**Calculated mean nearest-neighbour distances of crystals of space group I4mm**

Calculations with PBEsol in GPAW 26.7.0 give the mean nearest-neighbour distances of 8 crystals of space group I4mm, collected in the table. Mean atomic masses follow from the composition and are not outputs of the calculations.

| crystal | mean atomic mass (u) | mean nearest-neighbour distance (Å) |
|---|---|---|
| WSnO5 | 55 | 1.8527 |
| CdCu2WO4 | 61 | 1.9913 |
| Zr2NbCN2 | 53 | 2.2250 |
| BaFe2BiP | 98 | 2.4823 |
| NaRhGe3 | 69 | 2.5778 |
| TaNb3Ge4Sn2Sb2 | 103 | 2.7330 |
| Ba4I3ClF4 | 87 | 2.9154 |
| Sr4BiSb | 114 | 3.3634 |

The largest mean nearest-neighbour distance belongs to Sr4BiSb (3.3634 Å), the smallest to WSnO5 (1.8527 Å). In most cases, the mean atomic mass is higher where the mean nearest-neighbour distance is larger. The trend does not hold for Zr2NbCN2 and WSnO5. Although the mean nearest-neighbour distance of Zr2NbCN2 is larger (2.2250 Å versus 1.8527 Å), its mean atomic mass, 53 u, is lower than that of WSnO5, 55 u.